Calculations with r2SCAN in the unnamed code give the density, lattice parameter b and band gap of the 8 crystals of space group C222 that contain oxygen listed in the table below.

| crystal | density (g/cm³) | b (Å) | band gap (eV) |
|---|---|---|---|
| Sn9Pb3O16 | 6.546 | 12.419 | 0.5 |
| Ge3Sn9O16 | 6.015 | 12.073 | 1.8 |
| ZrTi3O8 | 4.139 | 9.912 | 2.7 |
| Ti3SnO8 | 4.492 | 9.920 | 2.8 |
| Zr3TiO8 | 4.574 | 10.454 | 3.4 |
| Ge2CO6 | 3.594 | 8.482 | 4.2 |
| ZrSi4GeO12 | 2.754 | 9.380 | 5.3 |
| Si2CO6 | 2.635 | 8.099 | 6.7 |

Crystals with a higher density tend to have a larger lattice parameter b as well, though the rule is not without exceptions. The tendency does not hold for Ge2CO6 and ZrSi4GeO12. Here the crystal with the higher density, Ge2CO6 (3.594 g/cm³ against 2.754 g/cm³), has the smaller lattice parameter b: 8.482 Å against 9.380 Å. The highest density in the table belongs to Sn9Pb3O16 (6.546 g/cm³), the lowest to Si2CO6 (2.635 g/cm³). Among the 3 crystals that contain tin, the mean density is 5.684 g/cm³. The remaining crystals have a mean of 3.539 g/cm³.